The lattice parameter c, lattice parameter b and bulk modulus reported here for 6 crystals of space group Imma that contain carbon are calculated values. I obtained them with PET-OMAD-S, as implemented in UPET 0.3.1, and list them in the table.

| crystal | c (Å) | b (Å) | bulk modulus (GPa) |
|---|---|---|---|
| TiTaC | 8.548 | 6.1408 | 178.5 |
| Hf4SiC | 9.595 | 6.9524 | 99.5 |
| Zr4SiC | 9.671 | 7.1682 | 81.1 |
| NbVC2 | 6.080 | 8.6121 | 285.0 |
| Cd2AgCCl | 6.280 | 8.9428 | 82.6 |
| ScTaC2 | 6.370 | 9.0101 | 233.6 |

Of the crystals in the table, NbVC2 has the highest bulk modulus, 285.0 GPa, and Zr4SiC has the lowest, 81.1 GPa. As a rule, though not without exception, a crystal with a higher bulk modulus has a smaller lattice parameter c here. The trend breaks down for TiTaC relative to Cd2AgCCl. Its bulk modulus is higher, at 178.5 GPa against 82.6 GPa, but its lattice parameter c is larger, at 8.548 Å against 6.280 Å. I find a clear difference in lattice parameter c between Zr4SiC and Cd2AgCCl, 9.671 Å against 6.280 Å, even though their bulk moduli are close at 81.1 GPa and 82.6 GPa.